Crystals that contain calcium: shear modulus, volume per atom and transverse speed of sound

To get a feel for how such data can be read, we start from a table of 15 crystals that contain calcium. Their shear modulus, volume per atom and transverse speed of sound were calculated with MACE-MPA-0 in MACE.

```
crystal     structure  shear modulus (GPa)  volume per atom (Å³)  transverse speed of sound (km/s)
CaB6            Pm-3m                 56.5                10.058                             4.779
Ca2TiTaO6       Fm-3m                 75.8                12.435                             3.744
CaMgNb2P4      P4/mmm                 52.9                18.255                             3.526
CaNbVO6           P-1                 45.6                13.581                             3.462
CaSnO3            R-3                 55.5                13.852                             3.346
CaHf2PbO6      P4/mmm                 83.5                14.086                             3.177
Ca3GaO          Pm-3m                 30.8                22.235                             3.166
Ca6AuSiN2       Fm-3m                 34.6                22.536                             3.086
CaMnPBr        P4/mmm                 30.1                23.420                             2.870
CaHfMoO6         P312                 43.6                13.830                             2.823
Ca2CdC3N6        C2/m                 23.3                14.562                             2.801
Sr3CaZn2N4       Amm2                 33.6                18.693                             2.778
Ba4CaO5          I4/m                 37.4                20.311                             2.612
Ca2Zn2CdO5        R3m                 18.9                15.588                             2.097
CaMg3Se4           Cm                 11.6                29.157                             1.946
```

The volume per atom and the shear modulus generally move in opposite directions here: where the volume per atom is larger, the shear modulus is usually lower. An exception can be found in Ca6AuSiN2 and Ca2Zn2CdO5. With 22.536 Å³, Ca6AuSiN2 has a larger volume per atom than Ca2Zn2CdO5 with 15.588 Å³, yet its shear modulus (34.6 GPa) is higher than the shear modulus of Ca2Zn2CdO5 (18.9 GPa). Looking only at the volume per atom, we could hardly tell CaHf2PbO6 (14.086 Å³) from CaHfMoO6 (13.830 Å³). Their shear modulus, on the other hand, is clearly different, with 83.5 GPa and 43.6 GPa.